### Point defects in crystals that contain oxygen: change in volume per atom and distance to the site's neighbours

The table below lists the change in volume per atom and distance to the site's neighbours of 13 point defects in crystals that contain oxygen, all calculated with MACE-MPA-0 in MACE.

```
crystal    crystal structure                      defect  change in volume (%)  mean distance to neighbours (Å)
LaGd3O6                   Pm   P-doped, cell of 30 atoms                 5.322                             3.02
Na2BiSbO6                 R3  Cd-doped, cell of 40 atoms                -0.283                             2.43
LaMg2TaO6                R-3   Y-doped, cell of 40 atoms                -1.338                             2.32
Ca2Ga2O5                Ima2  Pb-doped, cell of 36 atoms                 5.840                             2.24
La2ScAlO6                R-3  Cd-doped, cell of 40 atoms                 2.348                             2.24
MgO2                    Pa-3  Lu-doped, cell of 48 atoms                 1.403                             2.21
MgO                rock salt  Co-doped, cell of 54 atoms                 0.185                             2.17
Ba2TiSnO6              Fm-3m  Ga-doped, cell of 40 atoms                -1.074                             2.08
MgPbO3                   R3c  Ga-doped, cell of 40 atoms                 0.008                             2.06
CrIn2TeO8               Cmmm   F-doped, cell of 24 atoms                 1.035                             2.05
Mg2TiO4                 Imma   N-doped, cell of 28 atoms                 1.034                             2.03
KSrNbPO6               F-43m  Ta-doped, cell of 40 atoms                 0.163                             2.02
Ta3VO10                 Amm2  Hf-doped, cell of 42 atoms                 0.911                             2.01
```

Of the crystals in the table, Pb-doped Ca2Ga2O5 has the largest change in volume per atom (5.840 %) and Y-doped LaMg2TaO6 the smallest change in volume per atom (-1.338 %). Knowing the distance to the site's neighbours of a crystal here tells you little about its change in volume per atom.